This table collects calculated values of band gaps for 10 crystals that contain gallium. The calculations used B3LYP as implemented in the unnamed plane-wave code. A separate relaxation with r2SCAN supplied the crystal structures. The formula alone fixes the mean atomic mass listed in the table.

```
crystal       structure  mean atomic mass (u)  band gap (eV)
LiGaSeS      I2_12_12_1                    47           3.97
Al3Ga2AsP4          R3m                    42           2.73
Ga2In2As3P          R3m                    78           0.84
Ga7Sb2As2P3         R3m                    70           0.51
AgGaS2             P3m1                    60           2.12
GaAgO2             P3m1                    52           2.36
Ga2In2SbAs3         R3m                    89           0.00
LiGaS2            I-42d                    35           4.51
LiGaSe2           I-42d                    59           3.46
AlGa2In2P5           Cm                    55           2.46
```

The band gap and the mean atomic mass broadly run in opposite directions. Compare LiGaSe2 with GaAgO2. The band gap is 3.46 eV for LiGaSe2 and 2.36 eV for GaAgO2. The mean atomic mass, however, is 59 u for LiGaSe2 and 52 u for GaAgO2, so it is higher for LiGaSe2.